# Minimum optical phonon frequency, maximum zone-centre phonon frequency without LO shift and Young's modulus in crystals of space group Cmcm

For 13 crystals of space group Cmcm I computed the minimum optical phonon frequency, maximum zone-centre phonon frequency without LO shift and Young's modulus using PET-OMat-S as implemented in UPET. The values are collected below.

```
crystal  min. optical phonon at Γ (cm⁻¹)  max. phonon at Γ, no LO shift (cm⁻¹)  Young's modulus (GPa)
ZrSbH3                               -40                                  1233                     41
NaPdSi2                               58                                   425                     46
CrHSe2                              -715                                   930                     57
TiHS2                               -702                                  1057                     83
ScZnCu                                78                                   224                     99
ScZr3N                                89                                   542                    133
Fe2Ni                                151                                   294                    141
Ni3SiGe                              106                                   401                    147
YMn2GeC                              118                                   704                    179
TaCoCu                               -32                                   371                    191
ZrV2C                                149                                   502                    271
MnFe2Co                              145                                   304                    312
CoRu                                 137                                   329                    314
```

On the whole, the Young's modulus is higher where the minimum optical phonon frequency is higher. ScZr3N does not fit this: its minimum optical phonon frequency is higher than that of TaCoCu (89 cm⁻¹ against -32 cm⁻¹), yet its Young's modulus is lower (133 GPa against 191 GPa). I see the same kind of exception for Fe2Ni and CoRu. With 151 cm⁻¹, Fe2Ni has a higher minimum optical phonon frequency than CoRu with 137 cm⁻¹, but its Young's modulus of 141 GPa is lower than the 314 GPa of CoRu. The minimum optical phonon frequency ranges from -715 cm⁻¹ for CrHSe2 to 151 cm⁻¹ for Fe2Ni. I list imaginary phonon frequencies as negative numbers in the table. Where one appears, the structure is not stable in the form given here.